## Calculated volume per atom and density across crystals of space group R3m

Using SevenNet-0 in SevenNet, we calculated the volume per atom and density of 10 crystals of space group R3m, and the results are listed below. Unlike the other columns, the mean atomic mass comes straight from the formula rather than from the calculations.

| crystal | volume per atom (Å³) | mean atomic mass (u) | density (g/cm³) |
|---|---|---|---|
| ScZnAlO4 | 11.15 | 28.76 | 4.28 |
| Ga3PO7 | 11.49 | 32.01 | 4.63 |
| KNaNb2O6 | 13.37 | 34.39 | 4.27 |
| HfSnPb2O6 | 14.39 | 80.76 | 9.32 |
| TiSiO4 | 20.64 | 23.32 | 1.88 |
| Si7Ge | 20.76 | 33.65 | 2.69 |
| YAgTeO | 20.78 | 85.09 | 6.80 |
| Si6Ge | 20.81 | 34.45 | 2.75 |
| Ga5Sb2As3 | 26.09 | 81.69 | 5.20 |
| GaIn6As7 | 28.81 | 91.65 | 5.28 |

Crystals with a higher mean atomic mass tend to have a larger volume per atom as well, though there are exceptions. Exceptions exist. Take Ga3PO7: its mean atomic mass, 32.01 u, is higher than that of TiSiO4, 23.32 u. Yet its volume per atom, 11.49 Å³, is smaller than that of TiSiO4, 20.64 Å³. For volume per atom, the extremes are GaIn6As7 (28.81 Å³), with the largest value, and ScZnAlO4 (11.15 Å³), with the smallest value.